12 point defects in crystals that contain oxygen, change in volume per atom, maximum gap near the Fermi level and distance to the site's neighbours. All values calculated with r2SCAN in VASP.

```
crystal    crystal structure                      defect  change in volume (%)  max. gap near the Fermi level (eV)  mean distance to neighbours (Å)
BeTeO4                   I-4   B-doped, cell of 30 atoms                 -2.66                                3.14                            1.477
Si3SnO8                 Cmmm  Ge-doped, cell of 24 atoms                  2.29                                3.79                            1.887
WO3                   P6/mmm  Te-doped, cell of 24 atoms                 -0.98                                1.01                            1.903
CrPO4                   Cmcm                    16.7% Sn                  2.92                                1.25                            1.919
TaNbO5                  Immm   V-doped, cell of 28 atoms                 -1.97                                1.80                            1.938
SnSiO4                  Cmmm                       25% N                  3.64                                1.87                            2.063
ZnGeO3                   R3c                    12.5% Bi                  4.70                                1.64                            2.238
Ba2TiSnO6              Fm-3m                     4.17% P                  4.06                                1.55                            2.304
SiGe3O8                 P2/m                    6.25% Cl                 10.73                                2.03                            2.332
CaO                rock salt                    6.25% Ge                  6.16                                1.41                            2.667
ScInO3                   R-3                    8.33% Cl                  7.05                                2.78                            2.735
Ba2ZrHfO6              Fm-3m   K-doped, cell of 40 atoms                 -0.17                                4.02                            3.007
```

As a tendency, change in volume per atom is larger in crystals whose distance to the site's neighbours is larger. Compare K-doped Ba2ZrHfO6 and ZnGeO3 with 12.5% Bi: distance to the site's neighbours 3.007 Å against 2.238 Å, change in volume per atom -0.17 % against 4.70 %. Here the larger distance to the site's neighbours comes with a change in volume per atom that is smaller.